We calculated the band gaps of 7 crystals that contain phosphorus with WC, using GPAW, and collected the results in the table below. The geometries used here had been relaxed with HSE06 first. No calculation was needed for the mean atomic mass. It is fixed by each formula.

| crystal | structure | band gap (eV) | mean atomic mass (u) |
|---|---|---|---|
| Cd2SiGeAs2P2 | P1 | 0.65 | 67.17 |
| Cd2SiSnP4 | I-4 | 1.07 | 61.94 |
| ZnGeP2 | I-42d | 1.16 | 49.99 |
| ZnSiAsP | I2_12_12_1 | 1.15 | 49.84 |
| ZnSiAsP | P-4 | 1.17 | 49.84 |
| ZnP2 | Pna2_1 | 1.49 | 42.44 |
| ZnSiP2 | I-42d | 1.27 | 38.85 |

Crystals with a larger band gap tend to have a lower mean atomic mass. ZnGeP2 and ZnSiAsP (I2_12_12_1) are an exception. ZnGeP2 has a larger band gap than ZnSiAsP (I2_12_12_1) (1.16 eV and 1.15 eV), but a higher mean atomic mass (49.99 u and 49.84 u). The largest band gap belongs to ZnP2 (1.49 eV), the smallest band gap to Cd2SiGeAs2P2 (0.65 eV). Whether every one of these crystals can actually be made is beyond what these calculations show. Some exist only on paper.